Point defects in crystals that contain oxygen: outward shift of the neighbours, maximum shift of a host atom and maximum gap near the Fermi level

Listed: outward shift of the neighbours, maximum shift of a host atom and maximum gap near the Fermi level of 11 point defects in crystals that contain oxygen, computed with PBEsol in the unnamed code.

\begin{tabular}{lrrrrr}
\hline
crystal & crystal structure & defect & mean outward shift of neighbours (Å) & max. shift of a host atom (Å) & max. gap near the Fermi level (eV) \\
\hline
PbTiO3 & P4mm & O vacancy (1-fold site), cell of 29 atoms & 0.418 & 0.54 & 1.279 \\
Li4Cd2SiGeO8 & Pm & Li vacancy (site 1 of 2), cell of 31 atoms & 0.151 & 0.23 & 2.615 \\
Na6WSnO8 & P2 & Na vacancy (site 2 of 6), cell of 31 atoms & 0.107 & 0.15 & 2.873 \\
Ga2O3 & C2/m & Ga vacancy (4-fold site), cell of 29 atoms & 0.055 & 0.14 & 2.052 \\
Al2O3 & R3m & Al vacancy (5-fold site), cell of 34 atoms & 0.052 & 0.22 & 3.760 \\
Mg5ZnO6 & Cm & O vacancy (site 2 of 6), cell of 35 atoms & 0.024 & 0.08 & 1.382 \\
MgZnO2 & R3m & Mg-on-Zn antisite, cell of 28 atoms & -0.005 & 0.02 & 1.842 \\
Al2Ga2GeO8 & C2/m & O vacancy (next to 2 Al and 1 Ge), cell of 25 atoms & -0.008 & 0.23 & 1.734 \\
LaYNb2O8 & C2 & O vacancy (site 3 of 4), cell of 23 atoms & -0.129 & 0.30 & 2.682 \\
Mg2AlInP2O10 & P2\_1 & O vacancy (site 5 of 10), cell of 31 atoms & -0.232 & 0.26 & 3.446 \\
K2CO3 & C2/c & O vacancy (site 2 of 2), cell of 35 atoms & -0.308 & 0.31 & 2.706 \\
\hline
\end{tabular}

At 0.54 Å, the maximum shift of a host atom of the O vacancy in PbTiO3 is the largest in the table. The smallest is that of the Mg-on-Zn antisite in MgZnO2, at 0.02 Å. The maximum shift of a host atom and the outward shift of the neighbours appear unrelated here.